**Computed density of states near the Fermi level, density and Fermi velocity of crystals that contain copper**

Here you will find calculated values of the density of states near the Fermi level, density and Fermi velocity for 10 crystals that contain copper. The calculations were done with WC in GPAW 26.7.0.

| crystal | DOS within 0.2 eV of the Fermi level (states/eV per atom) | density (g/cm³) | mean Fermi velocity (×10⁵ m/s) |
|---|---|---|---|
| Al2Cu (P-3m1) | 0.23 | 4.50 | 10.55 |
| CuO (P4_2/mmc) | 0.56 | 6.11 | 2.96 |
| Li2CuBi (Heusler) | 0.34 | 7.10 | 7.29 |
| LaCu2 (P6/mmm) | 0.62 | 7.36 | 5.36 |
| InNiCu2 (F-43m) | 0.42 | 9.39 | 8.28 |
| NiCu2Sn (F-43m) | 0.37 | 9.44 | 8.72 |
| Ti2CuW (P4/mmm) | 0.97 | 9.56 | 3.30 |
| NiCu2Ag (F-43m) | 0.45 | 9.68 | 6.00 |
| HfCu (CsCl type) | 1.45 | 12.22 | 2.63 |
| Cu2Ir (CdI2 type) | 0.70 | 14.01 | 4.21 |

Of all crystals in the table, Al2Cu has the highest Fermi velocity (10.55 ×10⁵ m/s) and HfCu the lowest (2.63 ×10⁵ m/s). Looking at the density of states near the Fermi level and the Fermi velocity side by side, one tends to fall as the other rises. Compare Cu2Ir with CuO. Although Cu2Ir has the higher density of states near the Fermi level (0.70 states/eV per atom, against 0.56 states/eV per atom for CuO), its Fermi velocity of 4.21 ×10⁵ m/s is higher than the 2.96 ×10⁵ m/s of CuO. Among the crystals, 3 contain nickel. Their mean Fermi velocity is 7.67 ×10⁵ m/s, compared with 5.19 ×10⁵ m/s for the others.